## Calculated work function, density of states near the Fermi level and mean nearest-neighbour distance of single layers that contain tellurium

Below are 7 single layers that contain tellurium with their work function, density of states near the Fermi level and mean nearest-neighbour distance, as calculated in VASP with r2SCAN+rVV10.

```
crystal     work function (eV)  DOS within 0.2 eV of the Fermi level (states/eV per atom)  mean nearest-neighbour distance (Å)
GeTeSe                     5.3                                                        0.5                                2.652
ZrHfSn2Te8                 5.2                                                        0.3                                2.897
TaTeSe                     5.2                                                        0.8                                2.661
NbTe2                      5.2                                                        1.0                                2.812
PtTe                       4.8                                                        0.5                                2.599
Ti2Te2C                    4.6                                                        0.8                                2.379
ReTeSe                     4.5                                                        0.7                                2.587
```

- In terms of work function, ReTeSe sits at the low end with 4.5 eV and GeTeSe at the high end with 5.3 eV.
- On the whole, the work function and the mean nearest-neighbour distance go up together: a larger work function tends to come with a larger mean nearest-neighbour distance.
- GeTeSe and ZrHfSn2Te8 go the other way. Although the work function of GeTeSe (5.3 eV) is larger than that of ZrHfSn2Te8 (5.2 eV), the mean nearest-neighbour distance of GeTeSe (2.652 Å) is smaller than that of ZrHfSn2Te8 (2.897 Å).